With r2SCAN+D4 in VASP 6.6.1, the mean nearest-neighbour distance, formation energy and minimum direct gap were calculated for 12 crystals of two elements, and the table collects the results.

| crystal | mean nearest-neighbour distance (Å) | formation energy (eV/atom) | minimum direct gap (eV) |
|---|---|---|---|
| Sb2Te3 (R-3m) | 3.035 | -0.135 | 0.33 |
| TeBr2 (rutile) | 2.781 | -0.318 | 1.00 |
| TeI2 (rutile) | 2.987 | -0.218 | 1.03 |
| GaTe (R3m) | 2.548 | -0.418 | 1.11 |
| CdS (wurtzite) | 2.537 | -0.830 | 1.65 |
| MgTe (wurtzite) | 2.786 | -1.060 | 3.21 |
| CdCl2 (R-3m) | 2.644 | -1.385 | 4.32 |
| P2O3 (Fd-3m) | 1.651 | -1.658 | 4.61 |
| SiO2 (P4_12_12) | 1.612 | -3.073 | 6.43 |
| LiCl (zinc blende) | 2.357 | -2.112 | 6.76 |
| SiO2 (P3_121) | 1.611 | -3.087 | 6.93 |
| SiO2 (I4_1/amd) | 1.758 | -2.903 | 8.05 |

The minimum direct gap ranges from 0.33 eV for Sb2Te3 to 8.05 eV for SiO2 (I4_1/amd). Crystals with a larger minimum direct gap tend to have a lower formation energy. An exception is TeI2: its minimum direct gap is larger than that of TeBr2 (1.03 eV against 1.00 eV), yet its formation energy is higher (-0.218 eV/atom against -0.318 eV/atom). Among the crystals, 3 contain silicon. Their mean minimum direct gap is 7.14 eV, that of the others 2.67 eV.